**Distance to the site's neighbours and change in volume per atom of boron-doped crystals**

Listed here are 11 boron-doped crystals together with their distance to the site's neighbours and change in volume per atom. The values were computed with GFN1-xTB in tblite 0.8.0.

```
crystal    crystal structure                     defect  mean distance to neighbours (Å)  change in volume (%)
SiGe6Sn                 P3m1  B-doped, cell of 32 atoms                             2.27                -2.642
Si5Sn                   P3m1  B-doped, cell of 36 atoms                             2.24                -3.323
Si2Ge3Sn                  Cm  B-doped, cell of 36 atoms                             2.23                -2.313
Ge3Sn                    R3m  B-doped, cell of 28 atoms                             2.22                -4.649
Si3Ge7                   R3m  B-doped, cell of 30 atoms                             2.21                -2.944
Si2Ge5Sn                P3m1  B-doped, cell of 32 atoms                             2.20                -2.896
SiGe5Sn2                 I-4  B-doped, cell of 32 atoms                             2.18                -2.854
SiGe5C6                 P31m  B-doped, cell of 36 atoms                             2.05                 1.105
Si4GeSnC4                 Cm  B-doped, cell of 30 atoms                             2.03                 0.980
Si7SnC8                   Cm  B-doped, cell of 32 atoms                             2.02                 1.275
SiC4                     R3m  B-doped, cell of 40 atoms                             1.92                 0.626
```

Of all entries, B-doped SiGe6Sn has the largest distance to the site's neighbours (2.27 Å) and B-doped SiC4 the smallest (1.92 Å). The data indicate that a smaller distance to the site's neighbours is usually found alongside a larger change in volume per atom. Against the tendency, B-doped SiGe6Sn shows a larger change in volume per atom than B-doped Ge3Sn (-2.642 % against -4.649 %) together with a larger distance to the site's neighbours (2.27 Å against 2.22 Å). Likewise, B-doped Si2Ge3Sn has the larger change in volume per atom when compared with B-doped Si2Ge5Sn, with -2.313 % against -2.896 %. Its distance to the site's neighbours is nevertheless larger: 2.23 Å for B-doped Si2Ge3Sn and 2.20 Å for B-doped Si2Ge5Sn. The mean distance to the site's neighbours is 2.00 Å among the 4 crystals that contain carbon and 2.22 Å among the remainder.